The table gives elastic constant C44 and Young's modulus for 12 crystals that contain nitrogen, calculated with PET-MAD-S 1.6+D3(BJ) in UPET 0.3.1.

```
crystal           C44 (GPa)  Young's modulus (GPa)
Al2PN (P3m1)          57.57                  162.7
YAlN2 (P4/mmm)       148.67                  342.2
YAlInN3 (P3m1)       107.59                  268.9
Sc2InN3 (P-3m1)      113.61                  330.9
ScAlGaN3 (I4mm)      197.89                  404.7
Sc2GaN3 (P-3m1)      111.64                  328.4
ScAl2InN4 (R-3m)     145.99                  386.7
YSc2Al2N5 (R3m)      156.07                  366.6
YIn2N3 (P-3m1)        86.52                  252.4
YSc2Al2N5 (R-3m)     143.26                  356.9
Sc2AlN3 (P-3m1)      164.71                  408.5
Ca2NF (P-3m1)         15.97                   87.9
```

At the top of the range in elastic constant C44 stands ScAlGaN3, with 197.89 GPa. At the bottom stands Ca2NF, with 15.97 GPa. The tendency is for the Young's modulus to be higher in crystals whose elastic constant C44 is higher. YAlN2 and ScAl2InN4 are an exception. The elastic constant C44 of YAlN2, 148.67 GPa, exceeds that of ScAl2InN4, 145.99 GPa, yet the Young's modulus of YAlN2 is lower: 342.2 GPa against 386.7 GPa. Taking the 7 crystals that contain scandium, the elastic constant C44 averages 147.60 GPa, against 83.26 GPa for the remainder. A calculated crystal is not necessarily one that can be made, and some of those here exist only on paper.